## A table of effective hole mass, volume per atom, formation energy and band gap for crystals that contain arsenic

We worked through 17 crystals that contain arsenic in VASP, computing the effective hole mass, volume per atom, formation energy and band gap of each with PBE, and the results went into the table below.

```json
[
  {"crystal": "Al4Bi3AsO12", "structure": "R3m", "hole mass (mₑ)": 1.512, "volume per atom (Å³)": 11.6, "formation energy (eV/atom)": -2.0551, "band gap (eV)": 2.68},
  {"crystal": "Y3ZnTlAsP3", "structure": "R3m", "hole mass (mₑ)": 0.830, "volume per atom (Å³)": 30.9, "formation energy (eV/atom)": -0.8063, "band gap (eV)": 1.00},
  {"crystal": "Y3ZnTlAs4", "structure": "P-43m", "hole mass (mₑ)": 0.782, "volume per atom (Å³)": 32.8, "formation energy (eV/atom)": -0.7716, "band gap (eV)": 1.02},
  {"crystal": "AlAuAsCl", "structure": "R3m", "hole mass (mₑ)": 0.324, "volume per atom (Å³)": 25.9, "formation energy (eV/atom)": -0.4103, "band gap (eV)": 0.90},
  {"crystal": "Al5Sb4As", "structure": "Imm2", "hole mass (mₑ)": 0.313, "volume per atom (Å³)": 28.8, "formation energy (eV/atom)": -0.2141, "band gap (eV)": 0.91},
  {"crystal": "Al3In3AsP5", "structure": "P1", "hole mass (mₑ)": 0.291, "volume per atom (Å³)": 23.9, "formation energy (eV/atom)": -0.4009, "band gap (eV)": 1.41},
  {"crystal": "Al4Ga3As3P4", "structure": "R3m", "hole mass (mₑ)": 0.213, "volume per atom (Å³)": 22.0, "formation energy (eV/atom)": -0.4835, "band gap (eV)": 1.19},
  {"crystal": "Al6Sb4AsP", "structure": "C222", "hole mass (mₑ)": 0.189, "volume per atom (Å³)": 27.3, "formation energy (eV/atom)": -0.2528, "band gap (eV)": 0.85},
  {"crystal": "MgGeAsN", "structure": "P3m1", "hole mass (mₑ)": 0.176, "volume per atom (Å³)": 18.6, "formation energy (eV/atom)": -0.3231, "band gap (eV)": 0.91},
  {"crystal": "Al3Sb2As", "structure": "I-4m2", "hole mass (mₑ)": 0.172, "volume per atom (Å³)": 27.9, "formation energy (eV/atom)": -0.2402, "band gap (eV)": 0.88},
  {"crystal": "Ga7As2P5", "structure": "R3m", "hole mass (mₑ)": 0.160, "volume per atom (Å³)": 21.6, "formation energy (eV/atom)": -0.3914, "band gap (eV)": 0.99},
  {"crystal": "Al5GaSb4AsP", "structure": "Pm", "hole mass (mₑ)": 0.159, "volume per atom (Å³)": 27.3, "formation energy (eV/atom)": -0.2504, "band gap (eV)": 0.46},
  {"crystal": "AlGa5As3P3", "structure": "Pm", "hole mass (mₑ)": 0.158, "volume per atom (Å³)": 22.2, "formation energy (eV/atom)": -0.4043, "band gap (eV)": 0.95},
  {"crystal": "Mg3SbAs", "structure": "C2/m", "hole mass (mₑ)": 0.154, "volume per atom (Å³)": 24.2, "formation energy (eV/atom)": -0.4703, "band gap (eV)": 0.41},
  {"crystal": "Al2In2SbAsP2", "structure": "Pmm2", "hole mass (mₑ)": 0.133, "volume per atom (Å³)": 26.3, "formation energy (eV/atom)": -0.2876, "band gap (eV)": 0.53},
  {"crystal": "Al2Ga2SbAs2P", "structure": "P2", "hole mass (mₑ)": 0.124, "volume per atom (Å³)": 24.4, "formation energy (eV/atom)": -0.3378, "band gap (eV)": 0.41},
  {"crystal": "Ca2Mg4Bi3As", "structure": "Cm", "hole mass (mₑ)": 0.111, "volume per atom (Å³)": 28.9, "formation energy (eV/atom)": -0.6278, "band gap (eV)": 0.45}
]
```

We saw band gap follow effective hole mass in the main, so that a larger effective hole mass usually went with a larger band gap. Al6Sb4AsP and AlGa5As3P3 were among the cases that broke the trend. With 0.189 mₑ, Al6Sb4AsP had an effective hole mass that was larger than the 0.158 mₑ of AlGa5As3P3, and still its band gap of 0.85 eV was smaller than the 0.95 eV of AlGa5As3P3. Another case like that was AlAuAsCl versus Ga7As2P5. The effective hole mass of AlAuAsCl came out at 0.324 mₑ and that of Ga7As2P5 at 0.160 mₑ, so AlAuAsCl was ahead there, but the band gap of AlAuAsCl was smaller at 0.90 eV, compared with 0.99 eV for Ga7As2P5.